This table gives the outward shift of the neighbours, maximum shift of a host atom and defect formation energy of 13 point defects in crystals that contain antimony. All values were calculated with PBE+D3(BJ) using VASP 6.6.1.

| crystal | crystal structure | defect | mean outward shift of neighbours (Å) | max. shift of a host atom (Å) | defect formation energy (eV) |
|---|---|---|---|---|---|
| SbSeI | Pnma | I-on-Se antisite, cell of 24 atoms | 0.194 | 0.35 | 0.778 |
| Sb2TeSeS | R3m | Se-on-S antisite, cell of 35 atoms | 0.056 | 0.06 | 0.197 |
| BiSb3Te5Se | R3m | Bi-on-Sb antisite (site 3 of 3), cell of 30 atoms | 0.051 | 0.07 | -0.285 |
| Sb2Te3 | R-3m | Te-on-Sb antisite, −1% biaxial strain in the (0001) plane, cell of 35 atoms | 0.038 | 0.08 | 1.071 |
| Sb2Te2Se | R-3m | Se-on-Sb antisite, +2% biaxial strain in the (0001) plane, cell of 35 atoms | 0.036 | 0.27 | 1.211 |
| Bi2Sb2Te5Se | R3m | Bi vacancy (site 1 of 2), cell of 29 atoms | -0.102 | 0.21 | 2.468 |
| BiSbS3 | Cm | S vacancy (next to 2 Sb), cell of 29 atoms | -0.121 | 0.14 | 1.583 |
| BiSb3Te3S3 | Cm | S vacancy (next to 2 Bi), cell of 29 atoms | -0.135 | 0.15 | 1.401 |
| ScSb3Te2Se4 | R3m | Sb vacancy (site 2 of 3), cell of 29 atoms | -0.144 | 0.26 | 1.995 |
| BiSb3Te6 | R3m | Te vacancy (site 2 of 6), cell of 29 atoms | -0.149 | 0.16 | 1.576 |
| Sb4Te5Se | C2/m | Te vacancy (site 2 of 3), cell of 29 atoms | -0.174 | 0.36 | 1.465 |
| BiSb3Te4S2 | R3m | Te vacancy (site 4 of 4), cell of 29 atoms | -0.176 | 0.41 | 1.644 |
| Bi3SbTe6 | R3m | Te vacancy (site 4 of 6), cell of 29 atoms | -0.215 | 0.24 | 1.617 |

The defect formation energy ranges from -0.285 eV for the Bi-on-Sb antisite in BiSb3Te5Se to 2.468 eV for the Bi vacancy in Bi2Sb2Te5Se. As a rule, though with some exceptions, I find a lower defect formation energy for crystals whose outward shift of the neighbours is larger. This does not hold for the Bi vacancy in Bi2Sb2Te5Se and the Te vacancy in Sb4Te5Se. Although the outward shift of the neighbours of the Bi vacancy in Bi2Sb2Te5Se is larger (-0.102 Å compared with -0.174 Å), its defect formation energy of 2.468 eV is higher than the 1.465 eV of the Te vacancy in Sb4Te5Se. Defect energies refer to neutral defects, with atoms exchanged with the pure elements.